## Calculated band gap and mean nearest-neighbour distance for sheets that contain sulfur

The numbers below are calculated, not measured. They give band gap and mean nearest-neighbour distance for 14 sheets that contain sulfur, from rev-vdW-DF2 runs in Quantum ESPRESSO.

```
crystal                            form  band gap (eV)  mean nearest-neighbour distance (Å)
ZnSiS3                     single layer           0.00                               2.3101
MoSeS      turned 180°, S over a hollow           0.87                               2.4545
NiPtS2                         2 layers           0.00                               2.2468
WTeS                       single layer           1.31                               2.5362
CdSiS3                     single layer           0.00                               2.4301
WS3                        single layer           1.08                               2.2258
YVS6                       single layer           0.00                               2.2907
NbS2                       single layer           0.00                               2.4794
ZrHfS4                     single layer           1.12                               2.5515
SnSeS              parallel, Se over Sn           0.60                               2.6454
SnTeS                      single layer           0.00                               2.7499
HgSiS3                     single layer           0.00                               2.4497
Ge2BiSbS5                  single layer           0.72                               2.7093
WMoS4                      single layer           1.77                               2.4111
```

There is no clear trend between band gap and mean nearest-neighbour distance in these crystals. The mean nearest-neighbour distance ranges from 2.2258 Å for WS3 to 2.7499 Å for SnTeS.